The table below lists the density and mean nearest-neighbour distance of 7 crystals that contain cobalt, as calculated with PBE in VASP.

| crystal | density (g/cm³) | mean nearest-neighbour distance (Å) |
|---|---|---|
| CaAl8CdCo2 (Cmmm) | 3.716 | 2.529 |
| TiAl4CoNi2 (Pmmm) | 5.255 | 2.523 |
| GaInCo2Cu2 (P-6m2) | 8.748 | 2.452 |
| HfNbCo4Si4 (Cmmm) | 7.854 | 2.351 |
| CoPtSi4 (C2/m) | 7.001 | 2.340 |
| CoNi2PtSi4 (P2_1/m) | 7.776 | 2.315 |
| Co3NiSi8 (C2/m) | 4.939 | 2.313 |

The density ranges from 3.716 g/cm³ for CaAl8CdCo2 to 8.748 g/cm³ for GaInCo2Cu2. There is no obvious connection here between mean nearest-neighbour distance and density. Compare CoNi2PtSi4 and Co3NiSi8. Their mean nearest-neighbour distance is almost equal, at 2.315 Å and 2.313 Å, whereas the density is 7.776 g/cm³ for the one and 4.939 g/cm³ for the other.